The electron affinity, minimum direct gap and surface energy of films that contain thallium

In the following table you will find 14 films that contain thallium together with their electron affinity, minimum direct gap and surface energy. All of these numbers were calculated with PBE in GPAW.

```
crystal          crystal structure    film  electron affinity (eV)  minimum direct gap (eV)  surface energy (J/m²)
TlAs(110)              zinc blende   9.0 Å                     4.4                    0.282                  0.291
TlAgTe(010)                   Pnma   4.9 Å                     3.2                    0.528                  0.173
TlBi(110)              zinc blende   5.0 Å                     3.9                    0.748                  0.159
TlBiSeS(100)                  C2/m  15.1 Å                     3.5                    0.802                  0.125
Tl2CdSnTe4(100)              I-42m  13.0 Å                     4.5                    0.896                  0.113
GaTlTeSe(100)               P4/mbm   8.5 Å                     4.7                    1.044                  0.113
TlAgSe(010)                   Pnma   9.4 Å                     3.6                    1.259                  0.167
TlBiS2(11-20)                 R-3m   8.3 Å                     3.3                    1.635                  0.223
Tl6TeO6(0001)                  R-3  11.2 Å                     2.6                    1.722                  0.107
Tl3ICl2(11-20)               P-6m2   9.2 Å                     2.7                    2.562                  0.086
TlBr(001)                rock salt  13.5 Å                     2.8                    2.657                  0.059
TlI(001)                 rock salt   7.1 Å                     2.4                    2.816                  0.089
CsTlICl(110)                  P4mm   3.5 Å                     2.1                    2.862                  0.088
CsTlI2(10-10)                P-3m1  18.0 Å                     2.7                    2.921                  0.082
```

The minimum direct gap ranges from 0.282 eV for TlAs(110) to 2.921 eV for CsTlI2(10-10). Crystals with a higher surface energy mostly have a smaller minimum direct gap. Compare TlBiS2(11-20) with TlBiSeS(100). Although TlBiS2(11-20) has the higher surface energy, 0.223 J/m² against 0.125 J/m², its minimum direct gap of 1.635 eV is larger than that of TlBiSeS(100), 0.802 eV. Of the crystals in the table, 4 contain iodine. Their mean minimum direct gap is 2.790 eV, while the others average 1.157 eV.